The elastic constant C44 and bulk modulus of 18 crystals that contain lead are listed below. They were computed with MACE, using MACE-MPA-0. The mean atomic mass follows directly from the formula. No calculation is needed for it.

| crystal | mean atomic mass (u) | C44 (GPa) | bulk modulus (GPa) |
|---|---|---|---|
| Ti2SnPbO6 (Fm-3m) | 51.8 | 87 | 183 |
| HfNbPb2O6 (Fm-3m) | 78.2 | 37 | 163 |
| TiPbN2 (R-3m) | 70.8 | 61 | 133 |
| LiGaPb2O6 (P-31m) | 58.7 | 45 | 130 |
| BaSrZrPbO6 (P4_2/mmc) | 61.9 | 59 | 128 |
| Ba2GePbO6 (P4/mmm) | 65.0 | 68 | 119 |
| Ba3ZrPb2O9 (P4/mmm) | 70.8 | 54 | 113 |
| HfNbPb2O6 (P4mm) | 78.2 | 27 | 110 |
| BaSrPb2O6 (Fm-3m) | 73.5 | 44 | 104 |
| LaInRh2Pb (I4mm) | 133.3 | 11 | 79 |
| CdPb2Se3 (P-3m1) | 127.3 | 22 | 48 |
| Ge2SnPb (P-4m2) | 117.8 | 19 | 36 |
| Rb6PbO5 (I4mm) | 66.7 | 14 | 32 |
| Ge4SnPb3 (P-43m) | 128.9 | 17 | 32 |
| Li6PtPb2 (P-62m) | 72.3 | 7 | 30 |
| GePb4 (R-3m) | 180.3 | 6 | 29 |
| NaLi2Pb (Heusler) | 61.0 | 25 | 29 |
| Li3Pb (Fm-3m) | 57.0 | 32 | 22 |

The elastic constant C44 ranges from 6 GPa for GePb4 to 87 GPa for Ti2SnPbO6. The table shows a link between the two properties. A higher elastic constant C44 mostly comes with a higher bulk modulus. Li3Pb does not fit the pattern when set beside LaInRh2Pb. Its elastic constant C44 is higher (32 GPa against 11 GPa). Its bulk modulus is lower (22 GPa against 79 GPa). Ba2GePbO6 is another exception. Its elastic constant C44 is higher than that of HfNbPb2O6 (Fm-3m), at 68 GPa against 37 GPa. Yet its bulk modulus is lower, at 119 GPa against 163 GPa. If only the 4 crystals that contain barium are counted, the mean elastic constant C44 is 56 GPa. The other crystals give a mean of 29 GPa.